### Computed values of change in volume per atom and density of states near the Fermi level for tin-doped crystals

I used GPAW 26.7.0 with PBEsol to calculate the change in volume per atom and density of states near the Fermi level of 16 tin-doped crystals. The table collects the results.

```
crystal,crystal structure,defect,change in volume (%),DOS within 0.4 eV of the Fermi level (states/eV per atom)
Si2C,P-3m1,"Sn-doped, cell of 24 atoms",18.0,0.189
SrCuP,P6_3/mmc,"Sn-doped, cell of 24 atoms",3.7,0.190
HfTi3C2N2,P4/mmm,"Sn-doped, cell of 32 atoms",1.9,0.297
WSiGe,P4/mmm,"Sn-doped, cell of 24 atoms",1.9,0.212
Al8CuPt3,Cmmm,"Sn-doped, cell of 24 atoms",1.9,0.366
Si3Ge4C,P3m1,"Sn-doped, cell of 32 atoms",1.8,0.138
LiGa2Pt,Heusler,"Sn-doped, cell of 32 atoms",1.8,0.234
AlMoB,Cmcm,"Sn-doped, cell of 30 atoms",1.7,0.257
WGe2,I4/mmm,"Sn-doped, cell of 27 atoms",1.6,0.276
Si5C,P-6m2,"Sn-doped, cell of 36 atoms",1.6,0.180
Si5Ge2C,Pmm2,"Sn-doped, cell of 32 atoms",1.5,0.064
Si2GeC,P3m1,"Sn-doped, cell of 36 atoms",1.0,0.277
Mg16ScAl12,I-43m,"Sn-doped, cell of 29 atoms",0.8,0.406
Li3Al2,R-3m,"Sn-doped, +1% biaxial strain in the (0001) plane, cell of 35 atoms",0.4,0.181
Ga3SbS4,I4/mmm,"Sn-doped, cell of 32 atoms",-0.1,0.396
Ga2InSb2As,P3m1,"Sn-doped, cell of 24 atoms",-0.4,0.121
```

No crystal here has a density of states near the Fermi level above that of Sn-doped Mg16ScAl12 (0.406 states/eV per atom) or below that of Sn-doped Si5Ge2C (0.064 states/eV per atom). Sorting the crystals by density of states near the Fermi level does not bring their change in volume per atom into any recognisable order.